Calculated formation energy, bulk modulus and shear modulus: crystals of space group Pm-3m

Calculations with SevenNet-0 in SevenNet gave formation energy, bulk modulus and shear modulus for 12 crystals of space group Pm-3m. The table collects the results.

| crystal | formation energy (eV/atom) | bulk modulus (GPa) | shear modulus (GPa) |
|---|---|---|---|
| Ba3SiO | -1.210 | 41.1 | 15 |
| Mg3MnNi8Sn4 | -0.259 | 128.7 | 19 |
| Ca3MgSe4 | -1.794 | 49.6 | 26 |
| Ca3InO | -1.517 | 51.5 | 30 |
| Gd3TiC | 0.058 | 62.5 | 31 |
| Ca3ZnS4 | -1.676 | 64.3 | 32 |
| Mg3ZnSe4 | -1.014 | 67.9 | 33 |
| Al4As3P | -0.256 | 83.5 | 40 |
| Y4P3S | -1.787 | 91.7 | 45 |
| ScGa3N4 | -0.549 | 221.7 | 123 |
| Hf3VC4 | -0.719 | 260.8 | 147 |
| Ti3VC4 | -0.792 | 315.5 | 150 |

Of the crystals in the table, Ti3VC4 has the highest shear modulus, at 150 GPa. The lowest shear modulus belongs to Ba3SiO, at 15 GPa. In most pairs of crystals, the one with the higher shear modulus also has the higher bulk modulus.

The tendency fails for Ca3ZnS4 and Mg3MnNi8Sn4. The shear modulus is 32 GPa for Ca3ZnS4 and 19 GPa for Mg3MnNi8Sn4. The bulk modulus is 64.3 GPa for Ca3ZnS4 and 128.7 GPa for Mg3MnNi8Sn4, so that of Ca3ZnS4 is lower. Averaged over the 3 crystals that contain carbon, the shear modulus is 109 GPa. Averaged over the others, it is 40 GPa.